# Mean nearest-neighbour distance, density and formation energy for a set of crystals of space group Imm2

The values in the table below are the mean nearest-neighbour distance, density and formation energy of 9 crystals of space group Imm2, calculated with PBE using VASP. Unlike the other columns, the mean atomic mass was not calculated but simply taken from the formula.

| crystal | mean nearest-neighbour distance (Å) | density (g/cm³) | mean atomic mass (u) | formation energy (eV/atom) |
|---|---|---|---|---|
| KLaZr2O6 | 2.181 | 5.3 | 45.6 | -3.209 |
| Sc4In2BN7 | 2.095 | 5.3 | 37.0 | -0.671 |
| TiMo3CN | 2.082 | 8.2 | 60.3 | -0.440 |
| Ga3Ni3P4Cl4 | 2.323 | 4.2 | 46.5 | -0.385 |
| CoNi2Si3Ge3 | 2.396 | 6.2 | 53.2 | -0.247 |
| AlGa2Sb2N | 2.348 | 5.3 | 70.7 | -0.040 |
| Mg6Zn5In | 2.743 | 4.1 | 49.0 | -0.027 |
| Zn3Ge3P4I4 | 2.583 | 4.6 | 74.7 | -0.001 |
| AlB4Sb5 | 2.333 | 5.5 | 67.9 | 0.365 |

Mg6Zn5In comes out with the largest mean nearest-neighbour distance in the table (2.743 Å), and TiMo3CN with the smallest mean nearest-neighbour distance (2.082 Å). The formation energy follows the mean nearest-neighbour distance fairly well, in the sense that crystals whose mean nearest-neighbour distance is larger mostly have a higher formation energy too. KLaZr2O6 and TiMo3CN go against the trend. With a mean nearest-neighbour distance of 2.181 Å, KLaZr2O6 lies above TiMo3CN at 2.082 Å, while its formation energy is lower, at -3.209 eV/atom against -0.440 eV/atom. CoNi2Si3Ge3 is likewise out of line when set next to AlB4Sb5. It has the larger mean nearest-neighbour distance of the two (2.396 Å, against 2.333 Å for AlB4Sb5), while its formation energy of -0.247 eV/atom is lower than the 0.365 eV/atom found for AlB4Sb5.